Crystals of space group P-6m2: longitudinal speed of sound, volume per atom and elastic constant C13

Below are longitudinal speed of sound, volume per atom and elastic constant C13 for 15 crystals of space group P-6m2. All values come from PET-OMAD-S calculations run in UPET 0.3.1.

| crystal | longitudinal speed of sound (km/s) | volume per atom (Å³) | C13 (GPa) |
|---|---|---|---|
| Re6WMo | 4.69 | 14.85 | 224.8 |
| Pt6RhIr | 4.24 | 14.75 | 207.1 |
| ZrTaNb2N4 | 7.02 | 10.74 | 177.9 |
| Mo2AsP | 6.39 | 14.87 | 165.0 |
| HfTi2NbN4 | 7.18 | 10.10 | 137.9 |
| Pd2BiAs | 3.55 | 19.64 | 110.1 |
| ZrTiSi2 | 6.74 | 17.48 | 91.6 |
| Pd2SnBi | 3.58 | 20.87 | 89.3 |
| Zr4AlInN2 | 5.95 | 16.55 | 81.2 |
| Al3Rh | 5.52 | 15.20 | 76.3 |
| Na2ZrWS4 | 4.74 | 18.12 | 36.7 |
| La2Y2Si3 | 4.04 | 30.50 | 34.6 |
| Sn2SbBr | 2.91 | 30.84 | 33.2 |
| BaAlGa | 3.79 | 28.87 | 19.2 |
| Cs2GeCS | 3.33 | 25.46 | 3.1 |

For most crystals, the larger the volume per atom, the lower the elastic constant C13. Compare Pd2BiAs and Al3Rh. With 19.64 Å³, the volume per atom of Pd2BiAs is larger than the 15.20 Å³ of Al3Rh, yet its elastic constant C13, 110.1 GPa, is higher than 76.3 GPa. A further case is Re6WMo against HfTi2NbN4. Although Re6WMo has the larger volume per atom (14.85 Å³ versus 10.10 Å³), its elastic constant C13 is higher, at 224.8 GPa compared with 137.9 GPa for HfTi2NbN4. At 224.8 GPa, the elastic constant C13 of Re6WMo is the highest in the table. At 3.1 GPa, that of Cs2GeCS is the lowest.